This section collects minimum direct gap and effective hole mass for 7 crystals of three elements. All values are my own PBEsol+D3 results from GPAW. Before these calculations, I relaxed all structures with PBE.

```
crystal	minimum direct gap (eV)	hole mass (mₑ)
AlIn2P3 (I-4m2)	1.06	0.2
Cu3Ag3N2 (P-4m2)	0.52	0.2
GaAlN2 (P3m1)	2.63	0.6
Si3Ge3N8 (Imm2)	2.00	0.8
Ge3SnO8 (Cmmm)	0.77	1.4
SiP2O7 (P6_3/m)	5.83	1.9
Al2TeO6 (Cmmm)	0.43	2.5
```

For these crystals, effective hole mass and minimum direct gap appear unrelated. The 3 crystals that contain oxygen have a mean effective hole mass of 1.9 mₑ, against 0.5 mₑ for the others.